I ran r2SCAN calculations in VASP on 9 films with (11-20) faces that contain nitrogen to get their density of states near the Fermi level and work function. The table gives the results. The crystal structures were relaxed beforehand with PBEsol, not with the method used here.

```json
[
  {"crystal": "Ba4Ca6N5(11-20)", "crystal structure": "–", "film": "9 Å, Ba at the surface", "DOS within 0.2 eV of the Fermi level (states/eV per atom)": 0.3, "work function (eV)": 2.0},
  {"crystal": "Zr2Ti2CN3(11-20)", "crystal structure": "R3m", "film": "6.3 Å", "DOS within 0.2 eV of the Fermi level (states/eV per atom)": 0.4, "work function (eV)": 3.0},
  {"crystal": "Ba2N(11-20)", "crystal structure": "R-3m", "film": "7.9 Å", "DOS within 0.2 eV of the Fermi level (states/eV per atom)": 0.4, "work function (eV)": 1.9},
  {"crystal": "ZrTi2CN2(11-20)", "crystal structure": "P3m1", "film": "9.3 Å", "DOS within 0.2 eV of the Fermi level (states/eV per atom)": 0.4, "work function (eV)": 3.1},
  {"crystal": "Ta3W2N5(11-20)", "crystal structure": "–", "film": "7 Å, W at the surface", "DOS within 0.2 eV of the Fermi level (states/eV per atom)": 0.5, "work function (eV)": 4.9},
  {"crystal": "TiNb3CN3(11-20)", "crystal structure": "R3m", "film": "6.2 Å", "DOS within 0.2 eV of the Fermi level (states/eV per atom)": 0.5, "work function (eV)": 3.5},
  {"crystal": "ZrNb3C2N2(11-20)", "crystal structure": "P3m1", "film": "7.7 Å", "DOS within 0.2 eV of the Fermi level (states/eV per atom)": 0.5, "work function (eV)": 3.9},
  {"crystal": "TiNbN2(11-20)", "crystal structure": "P-6m2", "film": "5.8 Å", "DOS within 0.2 eV of the Fermi level (states/eV per atom)": 0.6, "work function (eV)": 4.1},
  {"crystal": "NbN(11-20)", "crystal structure": "WC type", "film": "4.4 Å", "DOS within 0.2 eV of the Fermi level (states/eV per atom)": 0.8, "work function (eV)": 3.8}
]
```

- In this set the work function is smallest for Ba2N(11-20) (1.9 eV) and largest for Ta3W2N5(11-20) (4.9 eV).
- There is a tendency for the density of states near the Fermi level to be higher in crystals whose work function is larger, but it does not hold for every pair.
- Ta3W2N5(11-20) does not fit this: its work function is larger than that of NbN(11-20) (4.9 eV against 3.8 eV), yet its density of states near the Fermi level is lower (0.5 states/eV per atom against 0.8 states/eV per atom).
- For the 4 entries that contain niobium, the mean work function comes to 3.8 eV, compared with 3.0 eV for all others.